The table below lists the bulk modulus, mean nearest-neighbour distance and shear modulus of 13 crystals of space group P2/m, all calculated with PET-MAD-S 1.6 in UPET 0.3.1.

| crystal | bulk modulus (GPa) | mean nearest-neighbour distance (Å) | shear modulus (GPa) |
|---|---|---|---|
| TaNb5 | 110 | 2.848 | 15 |
| MgAlSe2I | 34 | 2.602 | 20 |
| Sn4Te2SeS | 44 | 3.027 | 23 |
| TaVS5 | 55 | 2.284 | 23 |
| Hf4Si3Ge | 118 | 2.702 | 44 |
| Ti2NbSi2Ge | 126 | 2.582 | 51 |
| Ta2NbWSe8 | 54 | 2.550 | 56 |
| Ta2NbWS8 | 77 | 2.418 | 67 |
| Co2PtPbO4 | 196 | 1.971 | 80 |
| HfTiRu2O8 | 218 | 1.983 | 92 |
| Ta2NbWO8 | 255 | 1.996 | 102 |
| Sc5GaN6 | 204 | 2.203 | 146 |
| HfTaC2 | 237 | 2.253 | 155 |

In most cases a higher shear modulus goes with a higher bulk modulus. Ta2NbWSe8 goes against this. Its shear modulus is higher than that of TaNb5 (56 GPa against 15 GPa), yet its bulk modulus is lower (54 GPa against 110 GPa). Taking the 3 crystals that contain selenium on their own gives a mean shear modulus of 33 GPa, while the rest of the table averages 78 GPa. Of the crystals in the table, HfTaC2 has the highest shear modulus (155 GPa) and TaNb5 has the lowest shear modulus (15 GPa). Going down the group in the series Ta2NbWO8 102 GPa, Ta2NbWS8 67 GPa, Ta2NbWSe8 56 GPa, the shear modulus goes down at every step.